For 13 crystals that contain niobium, the volume per atom and density given here were obtained from calculations with PBEsol, performed in VASP. Unlike the other quantities, the mean atomic mass is determined by the formula alone and was not calculated.

| crystal | volume per atom (Å³) | density (g/cm³) | mean atomic mass (u) |
|---|---|---|---|
| HfTaNb2C4 (R3m) | 11.3 | 10.94 | 74.16 |
| NbGeSnC (P3m1) | 18.2 | 6.77 | 74.06 |
| ZrHf3Nb4N8 (P-6m2) | 10.9 | 10.57 | 69.40 |
| Zr3Nb2Al3 (P6_3/mcm) | 18.8 | 5.98 | 67.55 |
| Sr3Hf2NbO9 (P-3m1) | 13.5 | 7.04 | 57.12 |
| LiTaNbInN4 (I-4m2) | 10.6 | 8.87 | 56.46 |
| TaNbO4 (Cmmm) | 11.7 | 8.01 | 56.31 |
| Hf2NbVO8 (C222) | 12.9 | 6.74 | 52.40 |
| Nb2VN3 (R32) | 10.0 | 7.75 | 46.46 |
| Ti3Nb5N8 (P2/m) | 10.1 | 7.43 | 45.01 |
| YNbO4 (P-42_1m) | 13.0 | 5.24 | 40.97 |
| NbFeO4 (I-4m2) | 12.1 | 4.86 | 35.46 |
| K3NbO8 (I-42m) | 14.9 | 3.13 | 28.18 |

Of all the entries, Zr3Nb2Al3 shows the largest volume per atom (18.8 Å³), while Nb2VN3 shows the smallest volume per atom (10.0 Å³). A higher density is, for the most part, accompanied by a smaller volume per atom. HfTaNb2C4 and Nb2VN3 do not follow the tendency. The density is 10.94 g/cm³ for HfTaNb2C4 and 7.75 g/cm³ for Nb2VN3, so higher for HfTaNb2C4, while the volume per atom of HfTaNb2C4 (11.3 Å³) is larger than that of Nb2VN3 (10.0 Å³). Although HfTaNb2C4 has the larger volume per atom, it is the denser of the two, because its atoms are heavier on average: 74.16 u against 46.46 u for Nb2VN3. Since density equals the mean atomic mass divided by the volume per atom, this difference in mass accounts for the result. With densities of 6.77 g/cm³ and 6.74 g/cm³, NbGeSnC and Hf2NbVO8 are nearly alike in this respect. Their volumes per atom, however, are 18.2 Å³ and 12.9 Å³ respectively.